Crystals that contain copper: formation energy, density and maximum atomic spin moment

The formation energy, density and maximum atomic spin moment of 14 crystals that contain copper are given in the table below. None of these values is measured: each was calculated with PBE in VASP 6.6.1.

```
crystal	structure	formation energy (eV/atom)	density (g/cm³)	max. spin moment of an atom (μB)
MgCuO2	Ama2	-1.48	3.944	0.56
NaNiCuS2	P3m1	-0.51	4.113	0.61
ScMn2CuS4	P4/mmm	-0.53	4.465	1.34
MnCuSe2	P3m1	-0.28	5.070	4.00
CdCuGe2O6	R3	-1.25	6.270	0.60
BaYCuAgO5	P4mm	-1.72	6.306	0.16
FeCuP	P-62m	-0.07	6.938	1.94
Cr6CoCu	P-6m2	0.29	7.778	0.60
FeCu3	Cu3Au type	0.22	8.424	2.64
NiCu5	P-6m2	0.01	8.844	0.14
CoCu	P-6m2	0.06	8.905	1.63
CoCu	I4_1/amd	0.15	8.911	1.63
Ni5Cu	Cm	0.04	8.919	0.59
CoCuPt2	Pmmm	-0.11	15.538	2.00
```

Broadly speaking, the formation energy and the density rise together, though there are some exceptions. Cr6CoCu goes against this. Its formation energy is higher than that of CoCuPt2 (0.29 eV/atom against −0.11 eV/atom), yet its density is lower (7.778 g/cm³ against 15.538 g/cm³).